### Outward shift of the neighbours, maximum gap near the Fermi level, defect formation energy and maximum shift of a host atom across sulfur vacancies, as calculated

Using PBEsol as implemented in the unnamed plane-wave code, we computed the outward shift of the neighbours, maximum gap near the Fermi level, defect formation energy and maximum shift of a host atom of 7 sulfur vacancies, and the table shows them side by side.

| crystal | crystal structure | defect | mean outward shift of neighbours (Å) | max. gap near the Fermi level (eV) | defect formation energy (eV) | max. shift of a host atom (Å) |
|---|---|---|---|---|---|---|
| CaLa2S4 | I-42d | S vacancy, cell of 27 atoms | −0.004 | 1.6 | 4.10 | 0.17 |
| Zn5Se2S3 | R3m | S vacancy (site 1 of 3), cell of 29 atoms | −0.115 | 1.5 | 3.67 | 0.70 |
| Zn4SeS3 | P3m1 | S vacancy (site 1 of 3), cell of 31 atoms | −0.227 | 1.3 | 3.90 | 0.56 |
| Cd3SeS2 | P3m1 | S vacancy (site 1 of 2), cell of 53 atoms | −0.310 | 1.0 | 2.90 | 0.84 |
| Ga3In2P3S3 | Pmm2 | S vacancy (2-fold site), cell of 32 atoms | −0.361 | 0.8 | 1.10 | 0.42 |
| Cd5HgS6 | P3m1 | S vacancy (site 1 of 6), cell of 35 atoms | −0.418 | 0.8 | 2.77 | 0.69 |
| HfSn3SeS7 | R3m | S vacancy (site 2 of 3), cell of 23 atoms | 0.057 | 0.2 | 1.31 | 0.53 |

Where the defect formation energy is higher, the maximum gap near the Fermi level is usually larger too. The rule does not hold for every pair. The S vacancy in Zn4SeS3 has a higher defect formation energy than the S vacancy in Zn5Se2S3 (3.90 eV against 3.67 eV), yet a smaller maximum gap near the Fermi level (1.3 eV against 1.5 eV). Across the table, maximum gaps near the Fermi level run from 0.2 eV for the S vacancy in HfSn3SeS7 to 1.6 eV for the S vacancy in CaLa2S4. Each defect is neutral, and any atom added or removed is taken from or given to the pure element.